# Work function and density of states near the Fermi level for films with (0001) faces

We calculated the work function and density of states near the Fermi level of 8 films with (0001) faces with PBE, using Quantum ESPRESSO. The values are collected below. Before these calculations, all structures had been relaxed with PBEsol.

| crystal | crystal structure | film | work function (eV) | DOS within 0.2 eV of the Fermi level (states/eV per atom) |
|---|---|---|---|---|
| Ni3S2(0001) | R32 | 9.3 Å | 5.2 | 0.878 |
| MgCd3(0001) | – | 10 Å, Mg at the surface | 4.0 | 0.367 |
| Co(0001) | hcp | 15.8 Å | 5.0 | 0.825 |
| NiPt2(0001) | – | 13 Å, Pt at the surface | 5.4 | 1.451 |
| In3Ni2(0001) | – | 10 Å, In at the surface | 4.0 | 0.456 |
| Sb(0001) | R-3m | 18.4 Å | 4.3 | 0.106 |
| NbSi2(0001) | – | 9 Å, Nb at the surface | 4.0 | 0.766 |
| VSi2(0001) | P6_222 | 4.2 Å | 4.3 | 0.777 |

There is a general tendency for the work function to be larger in crystals where the density of states near the Fermi level is higher. An exception appears with NbSi2(0001), whose density of states near the Fermi level of 0.766 states/eV per atom exceeds that of Sb(0001) (0.106 states/eV per atom). Its work function, 4.0 eV, is nevertheless smaller than that of Sb(0001), 4.3 eV. Crystals that contain nickel (3 of them) average 4.9 eV in work function, compared with 4.3 eV for the remaining entries.